Calculated data: substitution energy, change in volume per atom and distance to the site's neighbours of 14 bismuth-doped crystals. Method: PET-OMAD-S. Program: UPET 0.3.1.

| crystal | crystal structure | defect | substitution energy (eV) | change in volume (%) | mean distance to neighbours (Å) |
|---|---|---|---|---|---|
| Sn4Pb2Te3Se3 | P2/m | Bi-doped, cell of 24 atoms | 0.38 | 0.57 | 3.05 |
| CdSnSb2 | R3m | Bi-doped, cell of 28 atoms | 0.50 | 0.88 | 3.01 |
| Pb2SeS | R-3m | Bi-doped, +1.5% biaxial strain in the (0001) plane, cell of 28 atoms | 0.58 | −0.41 | 2.90 |
| Hf4CoIr3Sb4 | P-43m | Bi-doped, cell of 24 atoms | 1.02 | 0.75 | 2.97 |
| HgZnTe2 | I-42d | Bi-doped, cell of 32 atoms | 1.28 | 0.33 | 2.72 |
| YAl2Ge2 | P-3m1 | Bi-doped, cell of 30 atoms | 1.37 | 2.86 | 2.78 |
| ZnCdTe2 | P-4m2 | Bi-doped, cell of 32 atoms | 1.42 | 3.14 | 3.01 |
| ZnS | R3m | Bi-doped, cell of 30 atoms | 2.73 | 3.83 | 2.69 |
| CaZn2Sb2 | P-3m1 | Bi-doped, cell of 30 atoms | 2.76 | 0.68 | 3.20 |
| MoN | WC type | Bi-doped, cell of 36 atoms | 4.71 | 3.38 | 2.39 |
| Zr4HfN4 | I4/m | Bi-doped, cell of 36 atoms | 4.76 | 1.65 | 2.45 |
| WN | P6_3mc | Bi-doped, cell of 32 atoms | 5.73 | 3.70 | 2.39 |
| Zr2Hf2N3 | R3m | Bi-doped, cell of 28 atoms | 6.50 | 2.78 | 2.47 |
| TaNbW2C4 | P3m1 | Bi-doped, cell of 32 atoms | 7.55 | 2.82 | 2.40 |

The mean distance to the site's neighbours is 2.43 Å over the 4 crystals that contain nitrogen. Over the others it is 2.87 Å. There is a tendency here. Crystals with a higher substitution energy usually have a smaller distance to the site's neighbours. An example that breaks the trend is Bi-doped CaZn2Sb2, whose substitution energy of 2.76 eV is higher than the 0.58 eV of Bi-doped Pb2SeS, but whose distance to the site's neighbours of 3.20 Å is larger than the 2.90 Å of Bi-doped Pb2SeS. Defect energies are for neutral defects, with atoms exchanged with the pure elements.